**Mean nearest-neighbour distance, density and formation energy of crystals that contain tin**

We calculated the mean nearest-neighbour distance, density and formation energy of 13 crystals that contain tin with optB88-vdW, using CP2K, and the results are collected in the following table. Unlike the other columns, the mean atomic mass is determined by the formula alone and is not a result of the calculations.

| crystal | mean nearest-neighbour distance (Å) | density (g/cm³) | formation energy (eV/atom) | mean atomic mass (u) |
|---|---|---|---|---|
| CsSnI2Br (Pmmm) | 3.2980 | 4.325 | −1.3673 | 117.1 |
| SnTe (rock salt) | 3.2501 | 5.957 | −0.3073 | 123.2 |
| Sn4Te2SeS (P2/m) | 3.0763 | 5.688 | −0.3900 | 105.1 |
| Sn4PbSe5 (I4/mmm) | 3.0528 | 6.121 | −0.5017 | 107.7 |
| ZnRu2Sn (P4/mmm) | 2.7077 | 10.236 | 0.2051 | 96.6 |
| SnSeS (P3m1) | 2.6977 | 4.989 | −0.3723 | 76.6 |
| Si3Sn5 (Cm) | 2.6682 | 4.638 | 0.1816 | 84.7 |
| W3SnTe2Se6 (P-6m2) | 2.6629 | 7.997 | −0.1860 | 116.6 |
| SnS2 (CdI2 type) | 2.6293 | 4.306 | −0.4816 | 60.9 |
| HfSn3S8 (Cm) | 2.6012 | 4.657 | −0.7885 | 65.9 |
| Si7Sn (P-43m) | 2.4141 | 2.958 | 0.0940 | 39.4 |
| GeSnN2 (R-3m) | 2.3435 | 6.662 | 0.5139 | 54.8 |
| Si4Ge3Sn2C3 (P3m1) | 2.1980 | 4.796 | 0.1886 | 50.3 |

The largest mean nearest-neighbour distance in the table is that of CsSnI2Br, at 3.2980 Å, whereas Si4Ge3Sn2C3, at 2.1980 Å, has the smallest. For most of the crystals, a larger mean nearest-neighbour distance goes together with a higher mean atomic mass. An exception is ZnRu2Sn: its mean nearest-neighbour distance (2.7077 Å) is larger than that of W3SnTe2Se6 (2.6629 Å), yet its mean atomic mass (96.6 u) is lower than that of W3SnTe2Se6 (116.6 u). A similar mean nearest-neighbour distance does not imply a similar mean atomic mass, as W3SnTe2Se6 (2.6629 Å, 116.6 u) and SnS2 (2.6293 Å, 60.9 u) show. Calculations of this kind do not establish whether all of these crystals can be made, and some of them exist only on paper.